## Table of distance to the site's neighbours, maximum gap near the Fermi level and change in volume per atom for point defects in crystals that contain silver

Listed here are the distance to the site's neighbours, maximum gap near the Fermi level and change in volume per atom of 9 point defects in crystals that contain silver, each value calculated with r2SCAN+rVV10 in the unnamed plane-wave code.

```
crystal      crystal structure                      defect  mean distance to neighbours (Å)  max. gap near the Fermi level (eV)  change in volume (%)
Cs2YAgF6                 Fm-3m  Au-doped, cell of 40 atoms                            2.441                                 2.4                 0.710
AlAgS2                    P3m1                    12.5% Se                            2.481                                 2.0                 2.114
AgGaS2                   I-42d  Cd-doped, cell of 32 atoms                            2.495                                 1.5                 1.473
In4CuAg3Te8                P-4  Sb-doped, cell of 32 atoms                            2.697                                 0.4                -0.323
Cs3K2AgSb2                R-3m  Cd-doped, cell of 32 atoms                            2.714                                 1.4                 1.406
Zn2GaAgSe4               I-42m  Pb-doped, cell of 32 atoms                            2.761                                 0.6                 2.896
GaCd2AgTe4               I-42m  In-doped, cell of 32 atoms                            2.789                                 0.9                 1.267
AgBiAsI                    R3m                     14.3% S                            2.850                                 0.4                -1.059
CdAg2SnSeS3                 Cm  Pb-doped, cell of 32 atoms                            2.863                                 0.6                 0.746
```

- The distance to the site's neighbours of Pb-doped CdAg2SnSeS3, 2.863 Å, is the largest in the table, and that of Au-doped Cs2YAgF6, 2.441 Å, is the smallest.
- Crystals with a larger distance to the site's neighbours mostly have a smaller maximum gap near the Fermi level.
- One deviation concerns In-doped GaCd2AgTe4 and Sb-doped In4CuAg3Te8: with 2.789 Å against 2.697 Å, In-doped GaCd2AgTe4 has the larger distance to the site's neighbours, yet its maximum gap near the Fermi level, 0.9 eV, is larger than the 0.4 eV of Sb-doped In4CuAg3Te8.